Bulk modulus, lattice thermal conductivity at 300 K and elastic constant C11 of crystals of space group R3m that contain tellurium

This brief collects calculated values of bulk modulus, lattice thermal conductivity at 300 K and elastic constant C11 for 7 crystals of space group R3m that contain tellurium. All calculations were done with PET-OMAD-S in UPET 0.3.1.

| crystal | bulk modulus (GPa) | lattice thermal conductivity at 300 K (W/(m K)) | C11 (GPa) |
|---|---|---|---|
| Mg2Cd2HgTe5 | 38.05 | 1.7 | 56.52 |
| Mg2BeCd2Te5 | 39.84 | 3.5 | 58.54 |
| Mg2ZnCd2Te5 | 39.04 | 4.3 | 59.82 |
| Cd2TeS | 47.07 | 4.3 | 70.86 |
| GeTe | 40.05 | 6.0 | 88.27 |
| Zn5Te2Se3 | 55.94 | 9.8 | 94.66 |
| Zn2TeS | 58.06 | 9.8 | 100.07 |

The 4 crystals that contain cadmium have a mean lattice thermal conductivity at 300 K of 3.4 W/(m K), while the others have a mean of 8.5 W/(m K). Crystals with a higher elastic constant C11 tend to have a higher lattice thermal conductivity at 300 K as well.